**Change in volume per atom, distance to the site's neighbours and maximum gap near the Fermi level of point defects in crystals that contain oxygen**

Values: change in volume per atom, distance to the site's neighbours and maximum gap near the Fermi level of 11 point defects in crystals that contain oxygen, obtained from PBE calculations run in the unnamed plane-wave code.

| crystal | crystal structure | defect | change in volume (%) | mean distance to neighbours (Å) | max. gap near the Fermi level (eV) |
|---|---|---|---|---|---|
| LiAuO | I4/mmm | 12.5% Pb | 7.4 | 2.6848 | 0.88 |
| Sc2O3 | R-3c | 25% Pb | 8.6 | 2.4288 | 2.82 |
| ZrTiPb2O6 | Pmm2 | In-doped, cell of 30 atoms | 0.3 | 2.3220 | 0.82 |
| HfO2 | P2_1/c | 12.5% Y | 2.4 | 2.2863 | 4.23 |
| RbScO2 | P6_3/mmc | 12.5% Ca, −4.5% biaxial strain in the (0001) plane | 0.7 | 2.2572 | 3.32 |
| BaBe3O4 | P-62c | Cl-doped, cell of 64 atoms | 2.7 | 2.0879 | 3.44 |
| MgCdSn2O6 | R3 | Ta-doped, cell of 40 atoms | 0.7 | 2.0270 | 1.72 |
| TiSn3O8 | Immm | 16.7% Al | -2.9 | 1.9756 | 1.93 |
| YTaO4 | P2/c | 3.12% N | 0.4 | 1.9523 | 2.73 |
| ZnPt3O6 | Cmmm | Co-doped, cell of 40 atoms | -1.8 | 1.9466 | 0.57 |
| CaSb2O6 | P-31m | As-doped, cell of 72 atoms | -0.9 | 1.8857 | 2.71 |

LiAuO with 12.5% Pb has the largest distance to the site's neighbours in the table, 2.6848 Å, and As-doped CaSb2O6 the smallest, 1.8857 Å. In most pairs of crystals, the one with the larger distance to the site's neighbours also has the larger change in volume per atom. The trend fails for In-doped ZrTiPb2O6 against Cl-doped BaBe3O4. With the larger distance to the site's neighbours (2.3220 Å against 2.0879 Å), In-doped ZrTiPb2O6 has the smaller change in volume per atom (0.3 % against 2.7 %). TiSn3O8 with 16.7% Al is another exception: its distance to the site's neighbours is larger than that of As-doped CaSb2O6 (1.9756 Å against 1.8857 Å), yet its change in volume per atom of -2.9 % is smaller than the -0.9 % of As-doped CaSb2O6.